**Computed volume per atom and density for crystals that contain phosphorus**

The table lists volume per atom and density for 9 crystals that contain phosphorus, calculated with PET-OMAD-S in UPET. Unlike the other columns, mean atomic mass is fixed by the formula.

| crystal | volume per atom (Å³) | mean atomic mass (u) | density (g/cm³) |
|---|---|---|---|
| Ta2NbP3 (Amm2) | 15.475 | 91.29 | 9.796 |
| GaTlAsP (P3m1) | 24.873 | 95.00 | 6.342 |
| NbP (wurtzite) | 18.774 | 61.94 | 5.479 |
| In7As5P2 (R3m) | 27.416 | 88.59 | 5.366 |
| B6Sb2PN3 (P31m) | 10.591 | 31.78 | 4.983 |
| Ga5P4N (Imm2) | 18.029 | 48.65 | 4.481 |
| Al2SbP (P4/mmm) | 19.620 | 51.67 | 4.373 |
| AlB2AsP2 (P3m1) | 15.014 | 30.91 | 3.419 |
| KPH2SeO3 (Cm) | 14.802 | 24.88 | 2.791 |

- Crystals with a higher mean atomic mass mostly have a larger volume per atom as well.
- An exception: Ta2NbP3 has a higher mean atomic mass than Al2SbP (91.29 u, 51.67 u), while its volume per atom of 15.475 Å³ is smaller than the 19.620 Å³ of Al2SbP.
- The largest volume per atom in the table belongs to In7As5P2 (27.416 Å³), the smallest to B6Sb2PN3 (10.591 Å³).